Here are 8 crystals of four elements. For each one we give the minimum direct gap, density, volume per atom and formation energy, calculated with PBEsol in VASP.

```
crystal     structure  minimum direct gap (eV)  density (g/cm³)  volume per atom (Å³)  formation energy (eV/atom)
Cs2LiAlH6       Fm-3m                     2.65             3.54                 14.33                       -0.27
TaNbCu6Se8      P-42m                     1.65             6.09                 21.93                       -0.49
Ca8Sb4H2O      I4/mmm                     0.77             3.89                 23.52                       -1.28
AlCuSn2P4         I-4                     0.66             4.30                 21.80                       -0.20
LaAlFe2O6          R3                     0.59             5.75                 10.78                       -2.26
GaB2SbN2           Cm                     0.44             4.49                 14.88                       -0.43
Bi4INO4          C2/m                     0.32             9.36                 18.47                       -0.74
GaIn2AsN4         I-4                     0.31             6.23                 14.35                        0.14
```

Sort the crystals by the volume per atom, and the minimum direct gap shows no clear pattern. The largest volume per atom belongs to Ca8Sb4H2O (23.52 Å³). The smallest volume per atom belongs to LaAlFe2O6 (10.78 Å³). A similar volume per atom does not mean a similar minimum direct gap. TaNbCu6Se8 and AlCuSn2P4 show this: 21.93 Å³ and 21.80 Å³ for the volume per atom, but 1.65 eV and 0.66 eV for the minimum direct gap.